# A comparison of transverse speed of sound, maximum zone-centre phonon frequency without LO shift, elastic constant C12 and Poisson's ratio across crystals of space group P4/nmm

The following table lists 8 crystals of space group P4/nmm together with their transverse speed of sound, maximum zone-centre phonon frequency without LO shift, elastic constant C12 and Poisson's ratio, values that were obtained from LDA calculations carried out in GPAW.

| crystal | transverse speed of sound (km/s) | max. phonon at Γ, no LO shift (cm⁻¹) | C12 (GPa) | Poisson's ratio |
|---|---|---|---|---|
| TiSiSe | 4.2 | 408.73 | 91 | 0.207 |
| CaAgTeF | 2.2 | 282.31 | 47 | 0.311 |
| LiZrSiP | 4.6 | 520.40 | 73 | 0.182 |
| NaCuS | 2.7 | 281.86 | 25 | 0.285 |
| NaCuSe | 2.2 | 198.21 | 19 | 0.297 |
| NaLiSe | 2.6 | 418.77 | 9 | 0.239 |
| CaZnSbF | 1.5 | 284.86 | 26 | 0.408 |
| CsLiSe | 1.8 | 358.40 | 12 | 0.258 |

Broadly speaking, the Poisson's ratio falls as the maximum zone-centre phonon frequency without LO shift rises in this set, so that crystals with a higher maximum zone-centre phonon frequency without LO shift mostly show a lower Poisson's ratio. An exception can be seen in CaZnSbF compared with NaCuS, since CaZnSbF has a higher maximum zone-centre phonon frequency without LO shift (284.86 cm⁻¹ as opposed to 281.86 cm⁻¹) but a higher Poisson's ratio (0.408 as opposed to 0.285).

NaCuS and CaZnSbF have nearly the same maximum zone-centre phonon frequency without LO shift, 281.86 cm⁻¹ and 284.86 cm⁻¹, yet their values of Poisson's ratio differ clearly, at 0.285 and 0.408. The highest maximum zone-centre phonon frequency without LO shift in the table is found for LiZrSiP, namely 520.40 cm⁻¹, and the lowest for NaCuSe, namely 198.21 cm⁻¹.